This step of the workflow collects the surface energy, work function and density of states near the Fermi level of 13 films that contain molybdenum, each calculated with PBE using Quantum ESPRESSO 7.5.

| crystal | crystal structure | film | surface energy (J/m²) | work function (eV) | DOS within 0.2 eV of the Fermi level (states/eV per atom) |
|---|---|---|---|---|---|
| Nb2WMo2(101) | I4/mmm | 6.3 Å | 3.135 | 3.636 | 1.083 |
| TiMoN(100) | I-4m2 | 4.2 Å | 1.730 | 3.705 | 0.697 |
| MnMo(100) | Cmmm | 7.8 Å | 2.437 | 3.781 | 1.068 |
| Ti2Mo2CN(100) | Imm2 | 4.2 Å | 1.981 | 3.795 | 0.726 |
| Ni2WMo2(100) | C2/m | 15.9 Å | 2.764 | 4.255 | 0.866 |
| Al2Mo(010) | Cmmm | 18.2 Å | 1.853 | 4.303 | 0.827 |
| VMoN2(11-20) | P-6m2 | 5.6 Å | 2.523 | 4.312 | 0.724 |
| TaWMo2(110) | Heusler | 9.1 Å | 2.910 | 4.584 | 0.747 |
| MoP2(100) | C2/m | 3.7 Å | 1.407 | 4.626 | 0.655 |
| MoN(10-10) | P6_3/mmc | 12.4 Å | 1.956 | 4.775 | 0.532 |
| IrMo(100) | Pmma | 13.4 Å | 2.510 | 4.785 | 0.791 |
| MoP4(001) | C2/c | 11.0 Å | 0.955 | 4.879 | 0.323 |
| Pt2Mo(001) | Immm | 12.5 Å | 2.283 | 5.423 | 0.883 |

The two ends of the density of states near the Fermi level column are Nb2WMo2(101), whose value of 1.083 states/eV per atom is the highest, and MoP4(001), whose value of 0.323 states/eV per atom is the lowest. Across most of the table, the crystals with a higher surface energy are also the ones with a higher density of states near the Fermi level. One exception is VMoN2(11-20) compared with Al2Mo(010): its surface energy is higher, 2.523 J/m² against 1.853 J/m², but its density of states near the Fermi level of 0.724 states/eV per atom is lower than the 0.827 states/eV per atom of Al2Mo(010). The comparison of TaWMo2(110) with MnMo(100) gives a further exception. Although TaWMo2(110) reaches a higher surface energy of 2.910 J/m², compared with 2.437 J/m² for MnMo(100), its density of states near the Fermi level (0.747 states/eV per atom) is lower than that of MnMo(100) (1.068 states/eV per atom). The 3 crystals that contain tungsten have a mean density of states near the Fermi level of 0.899 states/eV per atom, against 0.723 states/eV per atom for the rest.